## Computed density of states near the Fermi level and work function of selected films with (100) faces

The table below lists the density of states near the Fermi level and work function of 8 films with (100) faces. All values were calculated with PBE in GPAW. Structural relaxation was done beforehand with PBEsol.

| crystal | crystal structure | film | DOS within 0.2 eV of the Fermi level (states/eV per atom) | work function (eV) |
|---|---|---|---|---|
| TiSi2(100) | Fddd | 4.8 Å | 0.62 | 3.9 |
| Ge2Sn(100) | – | 9 Å, Ge at the surface | 0.54 | 4.3 |
| Al2NiPt(100) | P2_1 | 14.2 Å | 0.29 | 4.5 |
| HfTi2(100) | – | 7 Å, Ti at the surface | 1.78 | 4.5 |
| TiPtSi2(100) | Pmn2_1 | 6.0 Å | 0.61 | 4.6 |
| HfNi2Si2(100) | I4/mmm | 5.6 Å | 0.74 | 4.6 |
| TiSe(100) | Pnma | 12.8 Å | 0.94 | 4.7 |
| HgTe(100) | I-4m2 | 5.9 Å | 0.39 | 4.9 |

In this table there is no clear relation between the work function and the density of states near the Fermi level. Of all the crystals listed, HgTe(100) has the largest work function, at 4.9 eV. The smallest value belongs to TiSi2(100), at 3.9 eV.